**Calculated Fermi velocity and density of states near the Fermi level of crystals of two elements**

Here we present Fermi velocity and density of states near the Fermi level for 10 crystals of two elements, all calculated with PBE in FLEUR.

| crystal | mean Fermi velocity (×10⁵ m/s) | DOS within 0.2 eV of the Fermi level (states/eV per atom) |
|---|---|---|
| NbMo3 (Cu3Au type) | 3.58 | 1.588 |
| Ta3W (Cmmm) | 4.84 | 1.082 |
| NaS (CsCl type) | 4.79 | 0.936 |
| TcN (NiAs type) | 5.43 | 0.652 |
| NbW (Cmme) | 5.93 | 0.647 |
| Zr2Ag (I4/mmm) | 4.07 | 0.626 |
| LaTl3 (Cu3Au type) | 5.87 | 0.586 |
| InS (rock salt) | 7.47 | 0.511 |
| Cd2Bi (P-6m2) | 9.36 | 0.468 |
| Pd2Si (I4/mmm) | 7.11 | 0.423 |

As a general tendency, the density of states near the Fermi level is lower in crystals whose Fermi velocity is higher. The trend does not hold for Ta3W and Zr2Ag. Although Ta3W has the higher Fermi velocity (4.84 ×10⁵ m/s versus 4.07 ×10⁵ m/s), its density of states near the Fermi level of 1.082 states/eV per atom is higher than the 0.626 states/eV per atom of Zr2Ag. NbMo3 shows the highest density of states near the Fermi level in the table, at 1.588 states/eV per atom, while Pd2Si shows the lowest, at 0.423 states/eV per atom.